## Band gaps in a set of crystals of space group P2/m

I calculated the band gaps of 9 crystals of space group P2/m with PBE+D3(BJ) in Quantum ESPRESSO and list the results in the table below. The mean atomic mass is taken from the formula of each crystal and does not come from the computations.

<table>
<tr><th>crystal</th><th>band gap (eV)</th><th>mean atomic mass (u)</th></tr>
<tr><td>Mg2Br3Cl</td><td>4.6</td><td>54.0</td></tr>
<tr><td>CaZnCl4</td><td>3.8</td><td>41.2</td></tr>
<tr><td>CdPbI4</td><td>2.1</td><td>137.9</td></tr>
<tr><td>BiSbTeSeS</td><td>0.6</td><td>113.9</td></tr>
<tr><td>InCuCl4</td><td>0.5</td><td>53.4</td></tr>
<tr><td>Bi2SeS2</td><td>0.3</td><td>112.2</td></tr>
<tr><td>BiSbTeSe2</td><td>0.3</td><td>123.3</td></tr>
<tr><td>LiInBi8Te14</td><td>0.0</td><td>149.2</td></tr>
<tr><td>Mg3CuCl8</td><td>0.0</td><td>35.0</td></tr>
</table>

I find no clear relation between the mean atomic mass and the band gap in this set.